## Computed values for films that contain iridium: work function and net spin moment per atom

The table lists the work function and net spin moment per atom of 7 films that contain iridium. All values were calculated with r2SCAN in VASP 6.6.1. For the structures, an earlier relaxation with PBEsol was used.

| crystal | crystal structure | film | work function (eV) | net moment per atom (μB) |
|---|---|---|---|---|
| NbMnIr2(101) | – | 9 Å, Mn at the surface | 4.47 | 0.86 |
| Co3Pd2Ir(100) | – | 8 Å, Ir at the surface | 4.53 | 1.38 |
| CdCoIrSi(110) | P4mm | 4.0 Å | 4.63 | 0.44 |
| Co3IrRu(110) | I4mm | 3.7 Å | 4.86 | 1.30 |
| CoPt2Ir(010) | – | 8 Å, Co at the surface | 4.96 | 0.67 |
| Co2PtIr(001) | – | 9 Å, Ir at the surface | 5.10 | 1.41 |
| CoNi2Cu2Ir(100) | – | 12 Å, Ir at the surface | 5.67 | 0.52 |

The net spin moment per atom ranges from 0.44 μB for CdCoIrSi(110) to 1.41 μB for Co2PtIr(001). Between net spin moment per atom and work function, no clear connection appears in this table.